The table below lists mean nearest-neighbour distance and density for 17 crystals that contain copper, all calculated with PBEsol in GPAW 26.7.0.

```
crystal        structure  mean nearest-neighbour distance (Å)  density (g/cm³)
InCuAgAu           F-43m                                 2.78             12.1
Cu5Pt               Cmmm                                 2.54             11.7
CuRh                P3m1                                 2.57             10.8
CuRu             WC type                                 2.61             10.8
Zr3Cu4Pb2          P-62m                                 2.58              9.7
ZnFeCuMo            P4mm                                 2.56              9.1
CuSn                R-3m                                 2.73              8.3
InCuAgSn            P3m1                                 2.61              8.1
AlCu4               R-3m                                 2.53              7.7
Al2Ni2CuRu         P-4m2                                 2.39              6.3
TaNb2Al7Cu            Cm                                 2.67              6.0
AlGaCu      half-Heusler                                 2.48              5.7
CuBr            wurtzite                                 2.42              5.4
Cu3Sb2P4           P-43m                                 2.48              4.9
ScCuF4              R-3m                                 2.12              4.4
Mg3Cu5SeS7          P3m1                                 2.29              3.7
SrTiCuH6           F-43m                                 1.90              3.4
```

A higher density goes, on the whole, with a larger mean nearest-neighbour distance. Cu5Pt runs against this tendency: its density of 11.7 g/cm³ is higher than that of TaNb2Al7Cu (6.0 g/cm³), yet its mean nearest-neighbour distance, 2.54 Å, is smaller than the 2.67 Å of TaNb2Al7Cu. Of the crystals listed, InCuAgAu has the highest density, 12.1 g/cm³, and SrTiCuH6 the lowest, 3.4 g/cm³.

Whether each of these crystals can actually be made is not shown by such calculations. Some of them exist only on paper.